**Point defects in crystals that contain tellurium: change in volume per atom, distance to the site's neighbours and density of states near the Fermi level**

The calculations used PBEsol in VASP 6.6.1 and cover 7 point defects in crystals that contain tellurium. For each, the table gives the change in volume per atom, distance to the site's neighbours and density of states near the Fermi level.

```
crystal	crystal structure	defect	change in volume (%)	mean distance to neighbours (Å)	DOS within 0.4 eV of the Fermi level (states/eV per atom)
PdTe2	CdI2 type	25% Mo, −1% biaxial strain in the (0001) plane	3.5	2.6897	0.592
NiTe2	CdI2 type	Pt-doped, cell of 27 atoms	1.4	2.6589	0.507
GeSb2Te4	R-3m	Si-doped, cell of 28 atoms	-1.5	2.8912	0.416
PtTeS	P3m1	Cl-doped, cell of 27 atoms	-0.1	2.5184	0.313
Cd4TeSe3	P4/mmm	Bi-doped, cell of 32 atoms	0.5	2.9419	0.306
InCuTeS	R3m	Cd-doped, cell of 28 atoms	3.0	2.7159	0.288
CuBiTeO	P4/nmm	25% N	2.5	2.2728	0.223
```

We find no clear link between the density of states near the Fermi level and the distance to the site's neighbours in this set. The highest density of states near the Fermi level in the table belongs to PdTe2 with 25% Mo, at 0.592 states/eV per atom, and the lowest density of states near the Fermi level to CuBiTeO with 25% N, at 0.223 states/eV per atom.